**Calculated defect formation energy and gap between filled and empty levels of point defects in crystals that contain sulfur**

Listed here are 10 point defects in crystals that contain sulfur together with their defect formation energy and gap between filled and empty levels, each value having been calculated at the r2SCAN level in GPAW 26.7.0.

| crystal | crystal structure | defect | defect formation energy (eV) | gap between filled and empty levels (eV) |
|---|---|---|---|---|
| NaHS | P2_1/m | Na vacancy, cell of 35 atoms | 3.638 | 0.00 |
| TiSn3SeS7 | Cm | Sn vacancy (next to 6 S), cell of 23 atoms | 2.400 | 1.03 |
| NaYS2 | R-3m | Na vacancy, cell of 27 atoms | 3.993 | 0.00 |
| KInS2 | R-3m | O interstitial, cell of 29 atoms | -0.824 | 2.25 |
| SnS2 | Fd-3m | S vacancy, cell of 23 atoms | 1.593 | 0.22 |
| CdZnS2 | P-4m2 | S interstitial, cell of 33 atoms | 1.516 | 1.61 |
| Sn2SeS3 | Imm2 | Sn vacancy (next to 4 S and 2 Se), cell of 23 atoms | 4.041 | 0.39 |
| Mg4CdS5 | R3m | Mg vacancy (site 2 of 4), cell of 29 atoms | 6.697 | 0.00 |
| Cd5Se4S | Imm2 | Cd vacancy (next to 4 Se), cell of 29 atoms | 3.857 | 0.00 |
| Zn2SeS | R3m | Se vacancy, cell of 27 atoms | 3.598 | 2.56 |

As a rule, those crystals whose gap between filled and empty levels is larger have a defect formation energy that is lower. An exception is the Sn vacancy in Sn2SeS3 compared with the Na vacancy in NaHS. Its gap between filled and empty levels is larger: 0.39 eV versus 0.00 eV. Its defect formation energy is higher: 4.041 eV versus 3.638 eV. A further counterexample is provided by the Se vacancy in Zn2SeS and the S vacancy in SnS2. Although the gap between filled and empty levels of the Se vacancy in Zn2SeS is larger (2.56 eV against 0.22 eV), its defect formation energy is higher, at 3.598 eV as opposed to 1.593 eV for the S vacancy in SnS2. Only neutral defects are treated, and the energies assume that atoms are exchanged with the pure elements.